The following table gives calculated estimated Vickers hardness, mean nearest-neighbour distance and bulk modulus for 12 crystals that contain arsenic. The calculations used SevenNet-0 and were carried out in SevenNet.

| crystal | estimated Vickers hardness (GPa) | mean nearest-neighbour distance (Å) | bulk modulus (GPa) |
|---|---|---|---|
| In2AsP (Pmn2_1) | 3 | 2.5959 | 50 |
| GaB3As4 (Pmm2) | 7 | 2.1387 | 100 |
| GaAl3As4 (Pmm2) | 5 | 2.4781 | 65 |
| Ga5AsP4 (I-4m2) | 4 | 2.3944 | 70 |
| AlGa3In2As6 (P3m1) | 3 | 2.5240 | 50 |
| In4Sb2AsP (Pm) | 2 | 2.6759 | 38 |
| GaIn6As7 (R3m) | 3 | 2.6362 | 42 |
| In5AsP4 (Imm2) | 4 | 2.5800 | 55 |
| Al4BSb3As2 (Cm) | 4 | 2.3885 | 62 |
| Al2Ga4As3P3 (Cm) | 5 | 2.4054 | 71 |
| GaIn3As4 (Pmm2) | 3 | 2.5906 | 45 |
| AlGa2As3 (C222_1) | 4 | 2.4805 | 61 |

The highest bulk modulus in the table belongs to GaB3As4, and the lowest bulk modulus belongs to In4Sb2AsP. The table shows a positive tendency between estimated Vickers hardness and bulk modulus. A higher estimated Vickers hardness mostly comes with a higher bulk modulus. A counterexample: GaAl3As4 (estimated Vickers hardness 5 GPa, bulk modulus 65 GPa) and Ga5AsP4 (estimated Vickers hardness 4 GPa, bulk modulus 70 GPa). The estimated Vickers hardness of GaAl3As4 is higher, yet its bulk modulus is lower. Averaged over the 6 crystals that contain indium, the bulk modulus is 47 GPa, compared with 72 GPa for the remaining crystals.